A look at elastic constant C44, maximum zone-centre phonon frequency without LO shift and elastic constant C12 in crystals of space group R-3m

Calculations with PET-OMat-S, run in UPET, supplied the elastic constant C44, maximum zone-centre phonon frequency without LO shift and elastic constant C12 of the 7 crystals of space group R-3m collected in the table below.

| crystal | C44 (GPa) | max. phonon at Γ, no LO shift (cm⁻¹) | C12 (GPa) |
|---|---|---|---|
| Cs4NbBiCl12 | 2 | 343 | 3.69 |
| K4BeSb2 | 2 | 698 | 8.60 |
| CaZnTe2 | 8 | 184 | 49.37 |
| TiTaSi2 | 89 | 376 | 81.23 |
| EuMnO2 | 46 | 395 | 88.64 |
| Mn3Co4 | 126 | 304 | 92.59 |
| Zr6TiN7 | 159 | 521 | 142.46 |

Broadly speaking, a higher elastic constant C12 goes hand in hand with a higher elastic constant C44 in this table. The trend does not always hold. EuMnO2 has a higher elastic constant C12 than TiTaSi2 (88.64 GPa against 81.23 GPa), yet its elastic constant C44 is lower: 46 GPa compared with 89 GPa. The highest elastic constant C12 in the table belongs to Zr6TiN7, at 142.46 GPa, while Cs4NbBiCl12 sits at the other end with 3.69 GPa.